### Calculated band gap and density of crystals of space group Cc

The table lists the calculated band gap and density of 17 crystals of space group Cc, obtained at the PBEsol level with the unnamed code. Unlike the other columns, the mean atomic mass required no calculation beyond the formula.

| crystal | band gap (eV) | density (g/cm³) | mean atomic mass (u) |
|---|---|---|---|
| NaH3SeO5 | 3.81 | 2.6 | 18.5 |
| Mg2CdS3 | 2.45 | 3.1 | 42.9 |
| AlGaO3 | 3.31 | 3.5 | 28.9 |
| Al2TeSeS | 2.46 | 3.7 | 58.5 |
| In2S3 | 1.53 | 4.3 | 65.2 |
| VNiSbO6 | 0.24 | 4.4 | 36.4 |
| Ga3AsP2 | 1.32 | 4.6 | 57.7 |
| In2TeS2 | 0.94 | 4.9 | 84.3 |
| MgCd2Se3 | 1.14 | 4.9 | 81.0 |
| SiGe5N8 | 2.69 | 4.9 | 35.9 |
| AlGa3Sb4 | 0.23 | 5.2 | 90.4 |
| AlAuAsBr | 1.37 | 5.7 | 94.7 |
| ZnBeCdTe3 | 1.54 | 5.7 | 94.9 |
| ZnCd3HgSe5 | 0.25 | 6.1 | 99.8 |
| Ge2SnC3 | 1.34 | 6.3 | 50.0 |
| In2AuSb3 | 0.00 | 6.7 | 132.0 |
| Hg3SeS2 | 0.00 | 7.8 | 124.1 |

The 3 crystals that contain antimony had a mean band gap of 0.16 eV, the rest one of 1.73 eV. Broadly, the crystals with the larger band gaps were those with the lower mean atomic masses. A counterexample came from ZnBeCdTe3 and VNiSbO6: with 1.54 eV the band gap of ZnBeCdTe3 was larger than the 0.24 eV of VNiSbO6, but its mean atomic mass of 94.9 u was higher than 36.4 u.